Films that contain indium, calculated ionisation energy and electron affinity

Calculated values (LDA, VASP) of the ionisation energy and electron affinity are listed for 14 films that contain indium. Structural relaxation was done separately, with PBEsol.

```
crystal           crystal structure   film  ionisation energy (eV)  electron affinity (eV)
AlInSbAs(11-20)                 R3m  6.4 Å                   5.131                   5.024
AlGaInAs3(11-20)               P3m1  6.2 Å                   5.307                   5.013
In2CO(11-20)                  P-6m2  3.9 Å                   5.101                   4.880
GaInSbAs(11-20)                 R3m  6.5 Å                   4.950                   4.813
ScGaInN3(11-20)                P3m1  9.5 Å                   4.814                   4.677
ScAl2InO6(010)               P2_1/c  5.1 Å                   6.601                   4.522
InBP2(11-20)                    R3m  3.6 Å                   5.566                   4.423
AlInP2(11-20)                   R3m  8.0 Å                   5.710                   4.363
GaInTe5(100)                    I-4  7.9 Å                   5.482                   4.360
Al2In3As5(100)                 Imm2  8.4 Å                   5.322                   4.229
ScInN2(110)                  P4/mmm  9.1 Å                   4.160                   4.040
AlIn2P3(100)                  I-4m2  4.1 Å                   5.662                   3.974
Sc2InN3(110)                 I4/mmm  6.8 Å                   4.396                   3.126
YSc3InN5(110)                  I4mm  4.6 Å                   3.575                   2.789
```

Ionisation energy: maximum 6.601 eV (ScAl2InO6(010)), minimum 3.575 eV (YSc3InN5(110)). Ionisation energy and electron affinity appear unrelated in these data. Of the crystals, 4 contain nitrogen. Their mean ionisation energy is 4.236 eV, against 5.483 eV for the others.